## Calculated band gap, mean nearest-neighbour distance and density for crystals that contain scandium

For 10 crystals that contain scandium, the table gives the band gap, mean nearest-neighbour distance and density as calculated in VASP at the LDA level.

```
crystal     structure  band gap (eV)  mean nearest-neighbour distance (Å)  density (g/cm³)
YSc           WC type           0.00                                3.266              4.3
ScRuGe          P-62m           0.00                                2.560              7.8
ScGaInN3         C2/m           1.45                                2.131              6.9
YSc2In2N5        I4mm           0.46                                2.239              6.5
ScIn3N4            Cm           0.84                                2.109              6.3
Sc7GaN8          Cmmm           0.00                                2.192              4.8
Y2ScGaN4           Pm           1.57                                2.052              5.0
MgSc        CsCl type           0.00                                3.044              2.6
YScN2            R-3m           0.00                                2.295              5.4
LuScTiGeO6         R3           1.79                                1.975              6.1
```

Crystals with a larger mean nearest-neighbour distance mostly have a smaller band gap. ScGaInN3 and ScIn3N4 go against this tendency. ScGaInN3 has the larger mean nearest-neighbour distance (2.131 Å against 2.109 Å), yet its band gap is larger: 1.45 eV against 0.84 eV. Expect LDA to give slightly smaller volumes than measured and, as a result, slightly higher densities.